# Density, effective hole mass and effective electron mass computed for crystals of space group Cm that contain phosphorus

The density, effective hole mass and effective electron mass given below for 9 crystals of space group Cm that contain phosphorus come from calculations with PBE in VASP.

```
crystal,density (g/cm³),hole mass (mₑ),electron mass (mₑ)
Ga6As5P,4.9,0.06,0.02
AlGa4Sb2AsP2,4.6,0.09,0.04
GaIn2P3,4.4,0.16,0.06
Ga8SbAsP6,4.4,0.17,0.07
AlGa2SbP2,4.1,0.29,0.22
Al3In2As3P2,4.0,0.20,0.09
AlGa2P2N,3.9,0.50,0.12
Al2Ga2InAsP4,3.8,0.23,0.11
Al2Ga2P3N,3.5,0.32,0.20
```

The effective hole mass tends to run against the density, being smaller for most crystals whose density is higher. A counterexample is AlGa2SbP2, whose density (4.1 g/cm³) is higher than that of Al3In2As3P2 (4.0 g/cm³) but whose effective hole mass (0.29 mₑ) is larger than the value for Al3In2As3P2 (0.20 mₑ).